Calculations with PBEsol in VASP 6.6.1 have given us the surface energy and band gap of 16 films with (001) faces that contain oxygen, which are set out in the table below.

| crystal | crystal structure | film | surface energy (J/m²) | band gap (eV) |
|---|---|---|---|---|
| Ta2ZnO6(001) | P4_2/mnm | 18.3 Å | 2.034 | 2.36 |
| ScNbO4(001) | P2/c | 5.1 Å | 1.172 | 2.83 |
| NaScSi2O6(001) | C2/c | 7.7 Å | 1.341 | 1.91 |
| Sr2CuO3(001) | Immm | 12.5 Å | 0.644 | 0.00 |
| HfGeO4(001) | I4_1/a | 10.5 Å | 1.169 | 3.61 |
| HfSnO4(001) | P2_1/c | 8.0 Å | 1.525 | 2.34 |
| ZnO(001) | rock salt | 14.9 Å | 0.744 | 0.76 |
| Zr2N2O(001) | Pnma | 12.6 Å | 2.153 | 1.11 |
| IrWO4(001) | P2_1/c | 7.8 Å | 1.407 | 0.00 |
| TiGe2O6(001) | C2/c | 5.2 Å | 1.149 | 2.84 |
| NiWO4(001) | P2/c | 7.3 Å | 1.411 | 0.27 |
| MgTi2O5(001) | Cmcm | 5.0 Å | 1.363 | 2.75 |
| Y2O3(001) | P-42_1c | 8.8 Å | 1.307 | 2.41 |
| GeSnO4(001) | P2_1/c | 9.8 Å | 1.456 | 0.85 |
| Mg2ZnO3(001) | I4/mmm | 6.3 Å | 0.975 | 2.12 |
| RuO2(001) | rutile | 15.5 Å | 1.976 | 0.00 |

Within this set, the band gap does not follow the surface energy in any recognisable way.